Using HSEsol in the unnamed code, we calculated the band gaps of 9 crystals that contain lanthanum, and the results are listed below. For the record, r2SCAN was used to relax the crystal structures before these values were calculated. For mean atomic mass, the formula is all that is needed, so this column is not a calculated property.

| crystal | mean atomic mass (u) | band gap (eV) |
|---|---|---|
| LaAlO3 (cubic perovskite) | 42.8 | 4.77 |
| LaYGa2O6 (R32) | 46.3 | 5.57 |
| LaScO3 (cubic perovskite) | 46.4 | 4.12 |
| LaGaO3 (R-3c) | 51.3 | 5.38 |
| LaMnPO (P4/nmm) | 60.2 | 1.78 |
| La2Lu2Y2O9 (P3m1) | 63.3 | 5.09 |
| LaScBr4Cl2 (Pm) | 71.8 | 3.57 |
| LaMnBiO (P4/nmm) | 104.7 | 1.03 |
| LaNiBi (half-Heusler) | 135.5 | 0.57 |

Of all entries, LaYGa2O6 has the largest band gap at 5.57 eV, and LaNiBi has the smallest band gap at 0.57 eV. There is a general tendency for the band gap to be smaller in crystals whose mean atomic mass is higher. Counterexample: LaGaO3, mean atomic mass 51.3 u, band gap 5.38 eV, against LaAlO3, mean atomic mass 42.8 u, band gap 4.77 eV. The mean atomic mass is higher for LaGaO3, the band gap larger.

Calculations of this kind say nothing about whether all these crystals can be made. Some of them exist only as predictions.